Each of the 9 point defects in crystals that contain oxygen below appears with its maximum gap near the Fermi level and maximum atomic spin moment. The values come from calculations with r2SCAN in VASP 6.6.1. All calculations start from structures that LDA had already relaxed.

```
crystal    crystal structure                                             defect  max. gap near the Fermi level (eV)  max. spin moment of an atom (μB)
ScNbPb2O6               Amm2                  Nb interstitial, cell of 31 atoms                                 0.4                             0.648
MgZnO2                 P-4m2                         Cu-doped, cell of 32 atoms                                 0.9                             0.659
FeH2SO5                 C2/c                         Cl-doped, cell of 36 atoms                                 1.2                             3.495
ScIn3O6                   R3                         Pb-doped, cell of 40 atoms                                 1.6                             0.238
ZrPbBi2O6                 R3  Pb-on-Bi antisite (site 2 of 2), cell of 30 atoms                                 1.8                             0.189
NbBO4               I4_1/amd                          W-doped, cell of 36 atoms                                 2.4                             0.754
TiO2                  I4/mmm                                             25% In                                 2.6                             0.190
CaMoO4                I4_1/a                                             25% Ta                                 3.4                             0.131
SiO2                  P3_221                       Si vacancy, cell of 26 atoms                                 4.3                             0.835
```

Of all entries, Cl-doped FeH2SO5 shows the largest maximum atomic spin moment (3.495 μB), while CaMoO4 with 25% Ta shows the smallest (0.131 μB). The maximum atomic spin moment varies from crystal to crystal without any evident link to the maximum gap near the Fermi level.